## Crystals that contain lithium and their calculated static permittivity, effective hole mass, entropy at 298 K and electronic permittivity

The following table summarises the static permittivity, effective hole mass, entropy at 298 K and electronic permittivity of 10 crystals that contain lithium, each calculated with PBEsol as implemented in Quantum ESPRESSO.

| crystal | static relative permittivity | hole mass (mₑ) | entropy at 298 K (J/(K·mol of atoms)) | electronic relative permittivity |
|---|---|---|---|---|
| LiNbO2 (P6_3/mmc) | 14.8 | 0.64 | 14.6 | 8.535 |
| LiNbO3 (R3c) | 38.7 | 1.86 | 17.5 | 5.460 |
| Li8TeS3 (Pm-3m) | 8.2 | 0.60 | 22.8 | 4.299 |
| Li2Se (antifluorite) | 7.9 | 0.56 | 25.1 | 4.428 |
| Li3Sb (Fm-3m) | 21.0 | 0.28 | 27.0 | 9.994 |
| Li2Te (antifluorite) | 8.4 | 0.45 | 29.8 | 5.113 |
| NaLi3Te2 (Pn-3m) | 9.7 | 0.51 | 34.0 | 4.850 |
| LiBr (rock salt) | 12.5 | 1.01 | 36.0 | 3.565 |
| RbLiSe (P4/nmm) | 8.5 | 0.88 | 37.8 | 4.219 |
| LiI (wurtzite) | 5.0 | 0.90 | 41.4 | 3.286 |

In most cases, a higher electronic permittivity goes together with a lower entropy at 298 K. The trend does not hold for Li2Te and Li8TeS3. Although Li2Te has the higher electronic permittivity of the two (5.113 against 4.299), its entropy at 298 K is higher than that of Li8TeS3 (29.8 J/(K·mol of atoms) against 22.8 J/(K·mol of atoms)). The comparison of Li3Sb with LiNbO3 gives a further counterexample. The electronic permittivity is higher for Li3Sb (9.994) than for LiNbO3 (5.460), while the entropy at 298 K is higher for Li3Sb (27.0 J/(K·mol of atoms)) than for LiNbO3 (17.5 J/(K·mol of atoms)).